Calculated mean nearest-neighbour distance and formation energy across crystals that contain titanium

For 16 crystals that contain titanium, we calculated mean nearest-neighbour distance and formation energy with PBEsol as implemented in VASP 6.6.1, and the results are collected below. The formula alone gives the mean atomic mass, so that column does not depend on the calculations.

<table>
<tr><th>crystal</th><th>structure</th><th>mean nearest-neighbour distance (Å)</th><th>formation energy (eV/atom)</th><th>mean atomic mass (u)</th></tr>
<tr><td>TiCo</td><td>CsCl type</td><td>2.540</td><td>-0.413</td><td>53.40</td></tr>
<tr><td>TiAl2Pt3</td><td>P-3m1</td><td>2.588</td><td>-0.953</td><td>114.51</td></tr>
<tr><td>Sc3Ti2N3O4</td><td>Immm</td><td>1.961</td><td>-2.317</td><td>28.05</td></tr>
<tr><td>Mg2TiSiO6</td><td>R-3</td><td>1.863</td><td>-2.936</td><td>22.06</td></tr>
<tr><td>TiFe2C</td><td>Heusler</td><td>2.305</td><td>0.351</td><td>42.89</td></tr>
<tr><td>ZrTi3N4</td><td>Cmmm</td><td>2.125</td><td>-1.911</td><td>36.36</td></tr>
<tr><td>Hf5TiN6</td><td>C2/m</td><td>2.218</td><td>-1.967</td><td>85.36</td></tr>
<tr><td>La2TiCoS6</td><td>P4/mmm</td><td>2.415</td><td>-1.434</td><td>57.70</td></tr>
<tr><td>La2TiPbO6</td><td>P4/mmm</td><td>2.147</td><td>-2.426</td><td>62.89</td></tr>
<tr><td>Ba3HfTi2O9</td><td>Amm2</td><td>2.097</td><td>-3.343</td><td>55.35</td></tr>
<tr><td>Zr3Ti2N5</td><td>Immm</td><td>2.171</td><td>-1.913</td><td>43.94</td></tr>
<tr><td>Ti2TaMo3</td><td>P4/mmm</td><td>2.726</td><td>-0.082</td><td>94.09</td></tr>
<tr><td>Ti2S2O</td><td>P-6m2</td><td>2.224</td><td>-1.923</td><td>35.17</td></tr>
<tr><td>TiVSi4</td><td>P2_1/m</td><td>2.465</td><td>-0.523</td><td>35.19</td></tr>
<tr><td>HfTi2WO8</td><td>C2/m</td><td>1.972</td><td>-2.921</td><td>48.84</td></tr>
<tr><td>Ti2SnPb3O9</td><td>Cmmm</td><td>2.091</td><td>-2.088</td><td>65.34</td></tr>
</table>

On the whole, the mean nearest-neighbour distance follows the formation energy: a crystal with a higher formation energy usually has a larger mean nearest-neighbour distance. The tendency does not hold for TiFe2C compared with TiAl2Pt3. Although the formation energy of TiFe2C is higher, at 0.351 eV/atom against -0.953 eV/atom, its mean nearest-neighbour distance of 2.305 Å is smaller than the 2.588 Å of TiAl2Pt3. Likewise, when we compare Sc3Ti2N3O4 with Ba3HfTi2O9, we see a higher formation energy for Sc3Ti2N3O4 (-2.317 eV/atom vs. -3.343 eV/atom) together with a smaller mean nearest-neighbour distance (1.961 Å vs. 2.097 Å).